**The minimum direct gap, ionisation energy and electron affinity of films that contain arsenic**

VASP was used with r2SCAN+rVV10 to calculate the minimum direct gap, ionisation energy and electron affinity of 13 films that contain arsenic. The table gives the results. All structures had first been relaxed with PBE.

```
crystal,crystal structure,film,minimum direct gap (eV),ionisation energy (eV),electron affinity (eV)
Al5As2N3(100),I-4m2,7.1 Å,0.2,3.935,3.71
B2AsN(010),C2/m,5.2 Å,0.6,5.465,5.09
Ga3SbAs2(010),Imm2,18.8 Å,0.6,4.814,4.19
ZnSnAs2(11-20),P3m1,8.4 Å,0.7,5.194,4.49
AlGaAsN(11-20),R3m,5.4 Å,0.9,5.275,4.76
AlGa2Sb2As(010),Imm2,8.6 Å,1.0,4.918,3.97
CaZn2As2(10-11),P-3m1,12.9 Å,1.1,4.915,3.86
Ga5Sb3As2(11-20),R3m,8.5 Å,1.1,4.933,4.00
Al4SbAsP2(010),Cm,8.1 Å,1.6,5.622,4.24
B7As2P5(110),–,"11 Å, As at the surface",1.7,5.503,4.91
Al3GaSb3As(11-20),R3m,4.3 Å,1.8,5.407,3.69
Al4InAs2P3(11-20),R3m,8.0 Å,1.8,5.776,4.18
AlAs(110),zinc blende,12.2 Å,1.9,5.641,4.31
```

Where the minimum direct gap is larger, the ionisation energy is mostly higher too. CaZn2As2(10-11) is an exception. Its minimum direct gap is larger than that of B2AsN(010), 1.1 eV against 0.6 eV. Yet its ionisation energy is lower, 4.915 eV against 5.465 eV. The tendency fails for Al3GaSb3As(11-20) and Al4SbAsP2(010) too. With 1.8 eV against 1.6 eV, Al3GaSb3As(11-20) has the larger minimum direct gap. Its ionisation energy, 5.407 eV, is lower than the 5.622 eV found for Al4SbAsP2(010).